## Density, mean nearest-neighbour distance and density of states near the Fermi level for crystals of space group P3m1

Calculations with r2SCAN in VASP supplied the density, mean nearest-neighbour distance and density of states near the Fermi level shown here for 11 crystals of space group P3m1. Unlike the other columns, the mean atomic mass comes directly from the formula, not from calculation.

```
crystal     density (g/cm³)  mean nearest-neighbour distance (Å)  DOS within 0.2 eV of the Fermi level (states/eV per atom)  mean atomic mass (u)
Zn2CdSnO4             6.106                                 2.07                                                       0.06                  53.2
Si5Ge2Sn              3.759                                 2.41                                                       0.10                  50.5
InBSbP                5.603                                 2.23                                                       0.30                  69.6
InCuAu2Sb            11.289                                 2.71                                                       0.33                 138.8
NbMoSi3C5             4.789                                 1.93                                                       0.34                  33.3
HfNb3Al2C2            7.432                                 2.37                                                       0.35                  66.9
HfTa2CN2             14.406                                 2.21                                                       0.36                  96.7
Ga5GeSn2              5.695                                 2.61                                                       0.40                  82.3
TaCrWN3              12.515                                 2.12                                                       0.41                  76.5
AlWC2                 7.724                                 1.98                                                       0.42                  58.7
FeNiPt2              15.368                                 2.56                                                       0.93                 126.2
```

Values of density of states near the Fermi level range from 0.06 states/eV per atom for Zn2CdSnO4 up to 0.93 states/eV per atom for FeNiPt2. As a rule, though not always, the entries with a higher density also show a higher density of states near the Fermi level. Consider InCuAu2Sb and Ga5GeSn2. Although the density of InCuAu2Sb is higher (11.289 g/cm³ against 5.695 g/cm³), its density of states near the Fermi level is lower: 0.33 states/eV per atom against 0.40 states/eV per atom.

Calculations of this kind do not show whether all of these crystals can be made. Some exist only on paper.